Computed mean nearest-neighbour distance and band gap of crystals of space group P-4m2

The following table reports calculated values of the mean nearest-neighbour distance and band gap for 13 crystals of space group P-4m2, obtained at the r2SCAN+D3(BJ) level in the unnamed code. The mean atomic mass given in the table is not a calculated result but follows directly from the chemical formula.

```
crystal    mean nearest-neighbour distance (Å)  mean atomic mass (u)  band gap (eV)
Zr3HfSe8                                 2.666                  90.3          0.713
GaAlSb2                                  2.650                  85.1          0.776
Ga3AlAs4                                 2.443                  67.0          1.390
HfSn3S8                                  2.467                  65.9          0.000
CsKNa2Se2                                3.225                  62.7          2.029
Ga2AsP                                   2.382                  61.3          1.520
CdCl2                                    2.482                  61.1          3.496
Zr3HfS8                                  2.532                  59.1          1.169
ZnBeSe2                                  2.295                  58.1          3.090
Zr3HfO8                                  2.069                  48.3          4.706
AlGa7P8                                  2.351                  47.7          1.790
Mg2SeS                                   2.479                  39.9          3.528
MgZnO2                                   1.961                  30.4          2.562
```

In most of these crystals a larger mean nearest-neighbour distance is matched by a higher mean atomic mass, although this holds as a tendency rather than a rule. One departure from the trend concerns Zr3HfS8 and Ga3AlAs4. Although the mean nearest-neighbour distance of Zr3HfS8 is larger, at 2.532 Å compared with 2.443 Å, its mean atomic mass is lower, 59.1 u against 67.0 u.